Table of calculated outward shift of the neighbours, maximum shift of a host atom and density of states near the Fermi level: point defects in crystals that contain nitrogen

The following table gives the outward shift of the neighbours, maximum shift of a host atom and density of states near the Fermi level of 6 point defects in crystals that contain nitrogen, as calculated in the unnamed code with r2SCAN.

```
crystal     crystal structure                                      defect  mean outward shift of neighbours (Å)  max. shift of a host atom (Å)  DOS within 0.4 eV of the Fermi level (states/eV per atom)
ZrHf3N4                 Pm-3m                Hf vacancy, cell of 31 atoms                                  0.07                           0.07                                                        0.3
ZrHf5TiN7                 R3m   N vacancy (site 7 of 7), cell of 41 atoms                                  0.07                           0.12                                                        0.3
Hf2Ti2NbN5                R3m         Hf-on-Nb antisite, cell of 40 atoms                                 -0.02                           0.13                                                        0.4
MoN                    P6_3mc  Mo vacancy (site 1 of 2), cell of 31 atoms                                  0.00                           0.17                                                        0.4
Hf4CN2                  I-4m2  Hf vacancy (5-fold site), cell of 34 atoms                                  0.11                           0.15                                                        0.4
WN                   wurtzite                 N vacancy, cell of 35 atoms                                 -0.10                           0.15                                                        0.6
```

In most cases, a higher density of states near the Fermi level goes together with a larger maximum shift of a host atom. Compare the N vacancy in WN and the Mo vacancy in MoN: the density of states near the Fermi level is higher for the N vacancy in WN (0.6 states/eV per atom as opposed to 0.4 states/eV per atom), yet the maximum shift of a host atom of the N vacancy in WN is smaller, at 0.15 Å against 0.17 Å. At the upper end of the maximum shift of a host atom values is the Mo vacancy in MoN, with 0.17 Å. At the lower end is the Hf vacancy in ZrHf3N4, with 0.07 Å.